Ran 6 crystals of space group P2_1/c in VASP 6.6.1 with r2SCAN. The table lists the resulting band gaps. Mean atomic mass is not a calculated result. It follows from the formula.

```
crystal  mean atomic mass (u)  band gap (eV)
TiO2                    26.62           2.68
KH3O2                   12.35           5.22
H5ClO2                   9.06           5.91
HfO2                    70.16           4.59
Al2O3                   20.39           5.21
SiS2                    30.74           3.66
```

For band gap, H5ClO2 is at the top with 5.91 eV and TiO2 at the bottom with 2.68 eV. As mean atomic mass goes up, band gap mostly goes down. A few rows do not fit. Compare HfO2 and TiO2. HfO2 has the higher mean atomic mass, 70.16 u against 26.62 u. But its band gap is larger, 4.59 eV against 2.68 eV.